# Crystals that contain niobium: mean nearest-neighbour distance and bulk modulus

The table covers 11 crystals that contain niobium. Its columns give the mean nearest-neighbour distance and bulk modulus, computed with PET-OMAD-S in UPET.

| crystal | structure | mean nearest-neighbour distance (Å) | bulk modulus (GPa) |
|---|---|---|---|
| Ti6TaNb5Al12 | I4mm | 2.8032 | 123.2 |
| NbAl5 | P6_322 | 2.7887 | 103.5 |
| TaNbSbAs | Imm2 | 2.6507 | 155.2 |
| TaNbSi | Fmmm | 2.6018 | 171.6 |
| Nb8As7P | P1 | 2.5719 | 158.0 |
| Nb2AsP | Imm2 | 2.5403 | 166.7 |
| NbP | rock salt | 2.5158 | 179.0 |
| NbAu3Se2S2 | Cmm2 | 2.4273 | 38.4 |
| TaNb3C2N2 | I4/mmm | 2.1983 | 304.2 |
| Ti2Nb2CN3 | Pmmm | 2.1413 | 277.2 |
| TaNbC2 | Pm | 2.1292 | 265.6 |

Here mean nearest-neighbour distance and bulk modulus mostly move in opposite directions. A larger mean nearest-neighbour distance usually comes with a lower bulk modulus. TaNbSi is an exception. Its mean nearest-neighbour distance is larger than that of NbAu3Se2S2 (2.6018 Å against 2.4273 Å). Yet its bulk modulus is higher: 171.6 GPa against 38.4 GPa.

Another counter-example is TaNb3C2N2 compared with TaNbC2. The larger mean nearest-neighbour distance belongs to TaNb3C2N2, with 2.1983 Å against 2.1292 Å. Even so, TaNb3C2N2 has a bulk modulus of 304.2 GPa, which is higher than the 265.6 GPa of TaNbC2. The largest mean nearest-neighbour distance belongs to Ti6TaNb5Al12, with 2.8032 Å. The smallest mean nearest-neighbour distance belongs to TaNbC2, with 2.1292 Å. Bear in mind that some of these crystals exist only on paper. Calculations of this kind cannot show which ones can be made.